The defect formation energy and maximum shift of a host atom shown here were obtained from PBE calculations in VASP 6.6.1 for 14 point defects in crystals that contain silver.

| crystal | crystal structure | defect | defect formation energy (eV) | max. shift of a host atom (Å) |
|---|---|---|---|---|
| Li2Al3AgO6 | C2/m | O vacancy (site 3 of 3), cell of 35 atoms | 6.5 | 0.17 |
| Hf2CdAg | P4mm | Cd interstitial, −1.5% biaxial strain in the (001) plane, cell of 33 atoms | 3.5 | 1.22 |
| Al3Ag | P4/mmm | Al interstitial, −1% biaxial strain in the (001) plane, cell of 33 atoms | 2.7 | 2.15 |
| Ag4SeS | Amm2 | Ag-on-Se antisite, cell of 24 atoms | 2.0 | 0.76 |
| AgSnSe2 | R-3m | B interstitial, cell of 29 atoms | 1.9 | 0.93 |
| Na3Sc3Ag6As4P2 | P321 | Ag-on-As antisite (next to 6 Ag and 3 Na), cell of 36 atoms | 1.1 | 0.08 |
| Ag2PdO2 | Immm | Ag-on-Pd antisite, cell of 35 atoms | 0.8 | 0.33 |
| CuAg7O4 | R-3m | Ag vacancy (site 2 of 3), cell of 23 atoms | 0.7 | 0.19 |
| Ti2Ag | I4/mmm | Ag-on-Ti antisite, cell of 27 atoms | 0.6 | 0.05 |
| AgNO3 | R3c | Ag vacancy, cell of 39 atoms | 0.5 | 0.26 |
| AgSe | zinc blende | Se vacancy, cell of 31 atoms | 0.0 | 0.64 |
| NaLiAg6 | C2/m | Ag-on-Na antisite, cell of 32 atoms | 0.0 | 0.05 |
| Li2AlAgN2 | Pmn2_1 | Al interstitial, cell of 25 atoms | -0.1 | 2.20 |
| AgSbTe2 | R-3m | Li interstitial, cell of 29 atoms | -0.6 | 0.22 |

For the 3 crystals that contain aluminium, the mean maximum shift of a host atom came to 1.51 Å, compared with 0.43 Å for all the others. Within this set of crystals, maximum shift of a host atom and defect formation energy showed no clear connection. The defects had no charge, and the energies assumed that atoms were exchanged with the pure elements.